Crystals that contain mercury: effective electron mass and band gap

For 6 crystals that contain mercury, effective electron mass and band gap were calculated with PBEsol using Quantum ESPRESSO. The results are given below. Atomic positions and cell parameters were taken from a preceding PBE relaxation. Unlike the other quantities, the mean atomic mass requires no calculation of the crystal. It is fixed by the formula.

| crystal | structure | mean atomic mass (u) | electron mass (mₑ) | band gap (eV) |
|---|---|---|---|---|
| BeCd2HgSe4 | Pm | 94 | 0.055 | 0.337 |
| Hg2As3I | C2/c | 125 | 0.128 | 0.580 |
| Zn4HgS5 | R3m | 62 | 0.121 | 0.708 |
| BeCd2HgS4 | Pm | 70 | 0.132 | 0.855 |
| BaHgPbSe3 | P-6 | 130 | 0.634 | 0.887 |
| HgSO4 | F-43m | 49 | 0.438 | 1.402 |

Band gap ranges from 0.337 eV for BeCd2HgSe4 to 1.402 eV for HgSO4. Crystals with a larger band gap mostly have a larger effective electron mass as well. Compare Zn4HgS5 (band gap 0.708 eV, effective electron mass 0.121 mₑ) with Hg2As3I (band gap 0.580 eV, effective electron mass 0.128 mₑ). Here the crystal with the larger band gap has the smaller effective electron mass.

Measured band gaps are usually larger than those calculated with PBEsol.